**Films that contain hafnium: mean nearest-neighbour distance and surface energy**

Values of mean nearest-neighbour distance and surface energy for 15 films that contain hafnium are given below. They were calculated with SevenNet 0.13.0 at the SevenNet-l3i5 level.

| crystal | crystal structure | film | mean nearest-neighbour distance (Å) | surface energy (J/m²) |
|---|---|---|---|---|
| Hf3TiC4(11-20) | R-3m | 4.8 Å | 2.192 | 3.280 |
| HfTaC2(10-10) | R-3m | 3.7 Å | 2.159 | 2.587 |
| HfNi2Si(001) | Pmma | 18.1 Å | 2.433 | 2.209 |
| Zr2HfN3(001) | Immm | 14.6 Å | 2.236 | 2.144 |
| Hf3CN2(001) | Immm | 9.6 Å | 2.211 | 1.891 |
| HfMoN2(11-20) | P-6m2 | 4.4 Å | 2.085 | 1.854 |
| HfPtSi(010) | Pnma | 7.7 Å | 2.525 | 1.749 |
| Hf2Cu(001) | I4/mmm | 22.3 Å | 2.809 | 1.647 |
| HfTiN(100) | Pmn2_1 | 7.8 Å | 2.067 | 1.620 |
| Hf2CN(110) | P4/mmm | 9.1 Å | 2.217 | 1.562 |
| HfN(001) | rock salt | 6.7 Å | 2.221 | 1.376 |
| HfSe(11-20) | WC type | 7.0 Å | 2.711 | 1.075 |
| HfTaO4(11-20) | R-3m | 7.1 Å | 2.014 | 1.044 |
| ZrHfO4(100) | Pmmn | 7.1 Å | 2.034 | 0.887 |
| K4HfCS6(010) | Imm2 | 17.0 Å | 2.390 | 0.213 |

Of all crystals listed, Hf3TiC4(11-20) has the highest surface energy (3.280 J/m²) and K4HfCS6(010) the lowest (0.213 J/m²). In this table the surface energy and the mean nearest-neighbour distance show no clear relation. Compare Hf2Cu(001) (surface energy 1.647 J/m², mean nearest-neighbour distance 2.809 Å) with HfTiN(100) (surface energy 1.620 J/m², mean nearest-neighbour distance 2.067 Å). The surface energies are close, the mean nearest-neighbour distances clearly differ.